Below are formation energy and volume per atom for 6 crystals that contain arsenic. The values were computed with rVV10, using the unnamed plane-wave code.

| crystal | structure | formation energy (eV/atom) | volume per atom (Å³) |
|---|---|---|---|
| Al2B4AsN5 | Cm | −0.7762 | 12.9 |
| In2B4AsN5 | Cm | −0.4024 | 15.0 |
| B3AsN2 | P6_3/mmc | 0.4283 | 12.5 |
| AsPTe3 | C2/m | 0.0995 | 28.5 |
| Ga2B4AsN5 | Cm | −0.5824 | 13.4 |
| Al5InAsN5 | P3m1 | −0.9014 | 13.3 |

- Volume per atom ranges from 12.5 Å³ for B3AsN2 to 28.5 Å³ for AsPTe3.
- Sorting by volume per atom gives no clear pattern in formation energy.
- The series Al2B4AsN5 12.9 Å³, Ga2B4AsN5 13.4 Å³, In2B4AsN5 15.0 Å³ replaces one element by the next below it in its group. The volume per atom rises at each step.

Whether each crystal can be synthesized is not established by these calculations, and some are known only on paper.